Sheets that contain chlorine and their ionisation energy, electron affinity, maximum atomic spin moment and mean nearest-neighbour distance

This table covers 10 sheets that contain chlorine. It gives their ionisation energy, electron affinity, maximum atomic spin moment and mean nearest-neighbour distance, calculated with rev-vdW-DF2. The program was VASP.

```
crystal                               form  ionisation energy (eV)  electron affinity (eV)  max. spin moment of an atom (μB)  mean nearest-neighbour distance (Å)
MnNi2Cl6                      single layer                    6.28                   5.771                             4.412                                2.404
CoCl2     turned 180°, Cl over a deeper Cl                    6.39                   6.303                             2.483                                2.415
Ag2ReCl6                      single layer                    6.39                   5.735                             2.291                                2.441
MnGeCl6                           2 layers                    6.41                   5.643                             4.372                                2.353
MnCl2                             2 layers                    6.41                   4.934                             4.436                                2.530
NiCl2                             4 layers                    6.64                   5.786                             1.423                                2.384
CrCl3                             2 layers                    6.73                   5.044                             2.843                                2.342
TiNiCl6                           2 layers                    7.02                   5.832                             1.391                                2.354
FeCl3                             2 layers                    7.22                   6.990                             3.827                                2.385
NiCl2O8                           2 layers                    8.12                   6.665                             1.584                                1.512
```

The mean nearest-neighbour distance ranges from 1.512 Å for NiCl2O8 to 2.530 Å for MnCl2. In most cases a higher ionisation energy goes with a smaller mean nearest-neighbour distance. This is a tendency, not a law. An exception: MnCl2 has a higher ionisation energy than MnNi2Cl6 (6.41 eV against 6.28 eV). Its mean nearest-neighbour distance is larger all the same (2.530 Å against 2.404 Å).